### Maximum gap near the Fermi level and defect formation energy across point defects in crystals that contain niobium

This table gives calculated maximum gap near the Fermi level and defect formation energy for 15 point defects in crystals that contain niobium. The calculations used PBE and were run in Quantum ESPRESSO.

```json
[
  {"crystal": "Li2NbSbO6", "crystal structure": "R3", "defect": "Li interstitial, cell of 41 atoms", "max. gap near the Fermi level (eV)": 2.64, "defect formation energy (eV)": -1.0},
  {"crystal": "BaNb2V2O11", "crystal structure": "R-3m", "defect": "Li interstitial, cell of 33 atoms", "max. gap near the Fermi level (eV)": 2.06, "defect formation energy (eV)": -0.8},
  {"crystal": "NaLiTaNbO6", "crystal structure": "C2", "defect": "Na interstitial, cell of 31 atoms", "max. gap near the Fermi level (eV)": 3.64, "defect formation energy (eV)": 0.5},
  {"crystal": "K2TaNbO6", "crystal structure": "P4/mmm", "defect": "H interstitial, cell of 31 atoms", "max. gap near the Fermi level (eV)": 1.93, "defect formation energy (eV)": 0.7},
  {"crystal": "Li2TaNbO6", "crystal structure": "R3", "defect": "H interstitial, cell of 41 atoms", "max. gap near the Fermi level (eV)": 3.25, "defect formation energy (eV)": 1.2},
  {"crystal": "YNbO4", "crystal structure": "P2/c", "defect": "H interstitial, cell of 25 atoms", "max. gap near the Fermi level (eV)": 3.24, "defect formation energy (eV)": 1.7},
  {"crystal": "LiNbO2", "crystal structure": "P6_3/mmc", "defect": "Li interstitial, +1% biaxial strain in the (0001) plane, cell of 33 atoms", "max. gap near the Fermi level (eV)": 1.59, "defect formation energy (eV)": 2.6},
  {"crystal": "LiNbMnO4", "crystal structure": "P4_322", "defect": "Li vacancy, cell of 27 atoms", "max. gap near the Fermi level (eV)": 0.96, "defect formation energy (eV)": 2.7},
  {"crystal": "NbVO5", "crystal structure": "Cc", "defect": "O vacancy (site 4 of 5), cell of 27 atoms", "max. gap near the Fermi level (eV)": 1.51, "defect formation energy (eV)": 4.2},
  {"crystal": "KNbO3", "crystal structure": "Amm2", "defect": "K vacancy, cell of 29 atoms", "max. gap near the Fermi level (eV)": 2.28, "defect formation energy (eV)": 4.3},
  {"crystal": "Lu2TaNbSi4O16", "crystal structure": "P-4m2", "defect": "O vacancy (site 2 of 4), cell of 23 atoms", "max. gap near the Fermi level (eV)": 1.18, "defect formation energy (eV)": 5.2},
  {"crystal": "Y2TaNbO8", "crystal structure": "C2", "defect": "Nb-on-Y antisite (site 2 of 2), cell of 24 atoms", "max. gap near the Fermi level (eV)": 2.77, "defect formation energy (eV)": 5.5},
  {"crystal": "TaNbO5", "crystal structure": "P2_1/m", "defect": "O vacancy (site 3 of 4), cell of 27 atoms", "max. gap near the Fermi level (eV)": 1.48, "defect formation energy (eV)": 5.6},
  {"crystal": "Mg4NbAlO8", "crystal structure": "I-4", "defect": "Mg vacancy, cell of 27 atoms", "max. gap near the Fermi level (eV)": 3.42, "defect formation energy (eV)": 7.9},
  {"crystal": "ScNbO4", "crystal structure": "Pmc2_1", "defect": "Sc vacancy, cell of 23 atoms", "max. gap near the Fermi level (eV)": 2.44, "defect formation energy (eV)": 13.3}
]
```

- There is no obvious link between the defect formation energy and the maximum gap near the Fermi level here.
- The Nb-on-Y antisite in Y2TaNbO8 and the O vacancy in TaNbO5 have nearly the same defect formation energy (5.5 eV and 5.6 eV) but clearly different maximum gap near the Fermi level (2.77 eV and 1.48 eV).
- The largest maximum gap near the Fermi level belongs to the Na interstitial in NaLiTaNbO6 (3.64 eV), the smallest maximum gap near the Fermi level to the Li vacancy in LiNbMnO4 (0.96 eV).

We consider neutral defects only. Atoms removed or added are exchanged with the pure elements.